Crystals of space group Pm-3: density, formation energy and lattice parameter a

Calculations with PBE in Quantum ESPRESSO give the density, formation energy and lattice parameter a shown here. The set holds 10 crystals of space group Pm-3. PBE usually gives volumes slightly larger than measured. Densities are therefore slightly too low.

| crystal | density (g/cm³) | formation energy (eV/atom) | a (Å) |
|---|---|---|---|
| V6AlSb | 6.51 | -0.16 | 4.876 |
| Nb6AlSb | 8.11 | -0.23 | 5.249 |
| Nb6ZnSn | 8.49 | -0.05 | 5.253 |
| Ta6AlSb | 14.13 | -0.10 | 5.255 |
| Nb6GaSn | 8.53 | -0.16 | 5.255 |
| Nb6AlIn | 7.99 | -0.08 | 5.257 |
| Nb6HgSn | 9.72 | -0.01 | 5.311 |
| Nb6InSn | 8.69 | -0.07 | 5.326 |
| CaMgPt6O8 | 11.49 | -0.92 | 5.818 |
| SrCaPt6O8 | 11.61 | -1.04 | 5.886 |

As a rule, a higher density goes with a larger lattice parameter a. Some crystals may not follow it. Not every crystal fits. Ta6AlSb has a higher density than Nb6InSn (14.13 g/cm³ against 8.69 g/cm³), but a smaller lattice parameter a (5.255 Å against 5.326 Å). Another case goes against the trend. Compare Nb6ZnSn with Nb6AlIn. For density, Nb6ZnSn leads with 8.49 g/cm³, while Nb6AlIn has 7.99 g/cm³. For lattice parameter a, the order does not follow: Nb6ZnSn has 5.253 Å, Nb6AlIn has 5.257 Å, so the value for Nb6ZnSn is smaller. The largest lattice parameter a belongs to SrCaPt6O8 (5.886 Å). The smallest lattice parameter a belongs to V6AlSb (4.876 Å). Consider the series V6AlSb 4.876 Å, Nb6AlSb 5.249 Å, Ta6AlSb 5.255 Å. One element moves down a group, and the lattice parameter a increases each time.